For this exercise we calculated the Fermi velocities of 8 crystals that contain carbon with optB88-vdW, using CP2K, and collected the results in the table. Keep in mind that the geometries come from a PBE relaxation carried out beforehand. The mean atomic mass in the table is not a result of the calculations. It follows from the formula alone.

```
crystal,structure,mean atomic mass (u),mean Fermi velocity (×10⁵ m/s)
TaGeSnC,Pmm2,96.1,4.60
HfMoCN,P3m1,75.1,3.81
HfTaSnC,Pmm2,122.5,3.16
Ti2CN,P4/mmm,30.4,5.82
Si2GeC,P3m1,35.2,4.79
TaSnPbC,Pmm2,129.7,5.06
HfTaC2,R-3m,95.9,7.35
TaNbCN,P3m1,75.0,3.51
```

For these crystals, the Fermi velocity and the mean atomic mass appear to vary independently of each other. Of the crystals in the table, HfTaC2 has the highest Fermi velocity, 7.35 ×10⁵ m/s, and HfTaSnC has the lowest, 3.16 ×10⁵ m/s.